## A table of distance to the site's neighbours and change in volume per atom for point defects in crystals that contain silicon

The table below lists the distance to the site's neighbours and change in volume per atom of 10 point defects in crystals that contain silicon, and every value in it was calculated with PBEsol in GPAW 26.7.0.

| crystal | crystal structure | defect | mean distance to neighbours (Å) | change in volume (%) |
|---|---|---|---|---|
| BaPtSi3 | I4mm | La-doped, cell of 25 atoms | 3.315 | −1.5 |
| Si5Ge4Sn3 | P3m1 | 11.1% Ga | 2.451 | −1.4 |
| Ti2Si3Ge | C222 | 16.7% Ga | 2.703 | 2.0 |
| CoSi | P2_13 | 6.25% Al | 2.550 | 0.7 |
| Si5Ge2 | Imm2 | P-doped, cell of 28 atoms | 2.341 | −1.4 |
| SiGeN2O | Cc | Br-doped, cell of 30 atoms | 2.497 | 3.3 |
| Ba3SrSi8 | R32 | Zn-doped, cell of 24 atoms | 2.447 | 0.3 |
| SiGe4Sn3 | P3m1 | In-doped, cell of 32 atoms | 2.624 | 1.5 |
| Mn2SiS4 | Pnma | Sb-doped, cell of 28 atoms | 2.544 | 0.2 |
| V6GaSi | Pm-3 | Ge-doped, cell of 32 atoms | 2.632 | −0.2 |

Reading down the column, we find that the change in volume per atom is largest for Br-doped SiGeN2O, at 3.3 %, and smallest for La-doped BaPtSi3, at −1.5 %. Sorting the table by distance to the site's neighbours leaves the values of change in volume per atom in no recognisable order, so the two appear unrelated in this set.